Exercise: Poisson's ratio and formation energy of crystals that contain tin

The Poisson's ratio and formation energy of 14 crystals that contain tin are given below. These values come from calculations with PET-OMat-S in UPET.

```
crystal,Poisson's ratio,formation energy (eV/atom)
AgAuSn2 (P-3m1),0.40,-0.12
Sn3Se2S (C2/m),0.30,-0.43
CoAu3Sn4 (P2/m),0.37,-0.14
Ag5AuSn2 (Pmm2),0.41,-0.05
Zr2HfSn3N8 (C2/m),0.27,-0.70
LiMgPdSn (P4_222),0.30,-0.52
FeRu2Sn3 (Imma),0.28,-0.07
InPtSn (P4/mmm),0.39,-0.48
Mg4HfSi2SnN8 (P1),0.27,-1.04
Ta4V6SiSn (P-3m1),0.33,-0.19
PtSnSe4 (Imma),0.22,-0.39
Sc3SnC (Pm-3m),0.19,-0.81
Cu2AuSn (P4/mmm),0.41,-0.01
ZnSnSe2 (R-3m),0.37,-0.40
```

A tendency appears when we sort by the Poisson's ratio. As the Poisson's ratio becomes higher, the formation energy mostly becomes higher. InPtSn and FeRu2Sn3 run against this tendency. Although InPtSn has the higher Poisson's ratio (0.39, compared with 0.28 for FeRu2Sn3), its formation energy of -0.48 eV/atom is lower than the -0.07 eV/atom of FeRu2Sn3.

Split the table into two groups. The 4 crystals that contain gold have a mean formation energy of -0.08 eV/atom. The others have a mean of -0.50 eV/atom. For Cu2AuSn the formation energy is -0.01 eV/atom, the highest value in the table. For Mg4HfSi2SnN8 it is -1.04 eV/atom, the lowest value.